MACE 0.3.16 calculations at the MACE-MPA-0 level provide the mean nearest-neighbour distance and surface energy listed here for 10 films with (100) faces.

```
crystal,crystal structure,film,mean nearest-neighbour distance (Å),surface energy (J/m²)
GaIn2As2P(100),Imm2,4.2 Å,2.45,0.435
In4CuAg(100),I422,13.7 Å,2.81,0.492
HfTiO4(100),Pmn2_1,7.8 Å,1.87,0.520
CoIrSiGe(100),P2_1,18.8 Å,2.39,1.238
Ga3Co(100),P4_2/mnm,15.7 Å,2.38,1.390
TiSiGe(100),Fdd2,3.7 Å,2.52,1.540
TiAu2(100),I4/mmm,8.5 Å,2.77,1.553
Zr2Si(100),I4/mcm,9.8 Å,2.74,2.213
FeNi3(100),I4/mmm,5.2 Å,2.45,2.427
AlFeMo(100),I4mm,4.2 Å,2.46,2.475
```

There is no clear link between mean nearest-neighbour distance and surface energy among these crystals.